# Results for crystals that contain zinc: band gap and effective hole mass

The following table holds band gap and effective hole mass of 6 crystals that contain zinc, as computed with LMBJ in VASP. We take structures that were relaxed beforehand with r2SCAN, not with the method of these calculations. The mean atomic mass follows from the formula of each crystal and is no output of the calculations.

```
crystal	structure	band gap (eV)	hole mass (mₑ)	mean atomic mass (u)
Zn2AlAgSO3	Cm	2.13	2.9	43.21
SrZn2O3	Immm	3.17	1.3	44.40
ZnBeS2	Pmc2_1	4.55	0.7	34.63
BaSrZnP2	Cmc2_1	1.29	0.4	70.46
ZnBeTe2	Pmc2_1	2.41	0.4	82.40
ZnCd3Te4	P3m1	1.77	0.4	114.13
```

The mean atomic mass and the effective hole mass tend to move in opposite directions: a higher mean atomic mass usually comes with a smaller effective hole mass. Not every pair follows the pattern. For Zn2AlAgSO3 and ZnBeS2, the mean atomic masses are 43.21 u and 34.63 u, so Zn2AlAgSO3 has the higher mean atomic mass, yet the effective hole masses are 2.9 mₑ and 0.7 mₑ, and the effective hole mass of Zn2AlAgSO3 is the larger one.